### The density, mean nearest-neighbour distance, maximum zone-centre phonon frequency without LO shift and Young's modulus of crystals that contain hafnium from calculations

In this section we compare 15 crystals that contain hafnium. With PET-OMat-S in UPET, we calculate their density, mean nearest-neighbour distance, maximum zone-centre phonon frequency without LO shift and Young's modulus, which the table lists.

| crystal | density (g/cm³) | mean nearest-neighbour distance (Å) | max. phonon at Γ, no LO shift (cm⁻¹) | Young's modulus (GPa) |
|---|---|---|---|---|
| Hf3WO8 (C222) | 8.3 | 2.06 | 792.25 | 114 |
| HfTiB2 (Pmn2_1) | 8.7 | 2.13 | 718.24 | 368 |
| Hf2WMo2C5 (R-3m) | 11.7 | 2.22 | 669.35 | 411 |
| HfNb2CN2 (Immm) | 9.8 | 2.21 | 667.96 | 304 |
| Hf2TiMoN4 (I4/mmm) | 10.7 | 2.18 | 594.84 | 291 |
| Hf2Nb2AlN5 (I4/mmm) | 9.7 | 2.14 | 590.68 | 378 |
| ZrHfV2Si4 (Pm) | 6.6 | 2.51 | 429.86 | 237 |
| ZrHfMo2Si2 (Pmc2_1) | 8.5 | 2.60 | 392.04 | 268 |
| HfTiSi4 (F222) | 6.1 | 2.59 | 383.82 | 223 |
| Hf3TaSi8 (C222) | 8.2 | 2.60 | 374.30 | 244 |
| HfTaAl4Co6 (Pmm2) | 8.8 | 2.54 | 349.01 | 176 |
| HfNi2 (cubic Laves) | 12.0 | 2.58 | 345.88 | 185 |
| HfCo2 (cubic Laves) | 12.2 | 2.57 | 308.45 | 189 |
| Hf2Sn2PI (P4mm) | 9.2 | 2.87 | 233.89 | 89 |
| Hf4Pt7Ge6 (Im-3m) | 14.4 | 2.68 | 227.84 | 43 |

As a rule, the table shows a higher maximum zone-centre phonon frequency without LO shift for crystals whose Young's modulus is higher. ZrHfMo2Si2 does not follow this trend. Its Young's modulus is higher than that of Hf3WO8 (268 GPa against 114 GPa), but its maximum zone-centre phonon frequency without LO shift is lower (392.04 cm⁻¹ against 792.25 cm⁻¹). The mean Young's modulus is 324 GPa for the 3 crystals that contain nitrogen, compared with 212 GPa for the rest of the table. The Young's modulus ranges from 43 GPa for Hf4Pt7Ge6 up to 411 GPa for Hf2WMo2C5.